# A comparison of formation energy and density of states near the Fermi level among crystals of space group P2_1/m

For 16 crystals of space group P2_1/m, the formation energy and density of states near the Fermi level were calculated with r2SCAN using GPAW, and the results are collected in the following table. The column for the mean atomic mass requires no calculation, as its values are determined by the chemical formula alone.

| crystal | formation energy (eV/atom) | DOS within 0.2 eV of the Fermi level (states/eV per atom) | mean atomic mass (u) |
|---|---|---|---|
| NiPtSiGe | -0.474 | 0.36 | 88.6 |
| Ge3Sn | 0.098 | 0.08 | 84.1 |
| HfTiSiGe | -0.734 | 0.37 | 81.8 |
| RuRe3 | 0.058 | 0.82 | 164.9 |
| Cu2PdSn | -0.180 | 0.34 | 88.1 |
| TiPdSi2 | -0.479 | 0.29 | 52.6 |
| Pd2SiGe | -0.461 | 0.28 | 78.4 |
| ZrHfSiGe | -0.852 | 0.28 | 92.6 |
| Nb2Se3 | -1.009 | 0.46 | 84.5 |
| Ge3C | 0.851 | 0.15 | 57.5 |
| Ta2Se3 | -0.860 | 0.40 | 119.8 |
| NbMoS3 | -1.088 | 0.33 | 57.0 |
| NbMo3 | 0.260 | 0.66 | 95.2 |
| HfWSiGe | -0.218 | 0.38 | 115.8 |
| Ni2SiGe | -0.366 | 0.26 | 54.5 |
| Ti2AlCu | -0.221 | 0.69 | 46.6 |

At 0.851 eV/atom, the formation energy of Ge3C is highest among these crystals, and at -1.088 eV/atom, that of NbMoS3 is lowest. Within this set, the formation energy of a crystal gives little indication of its mean atomic mass.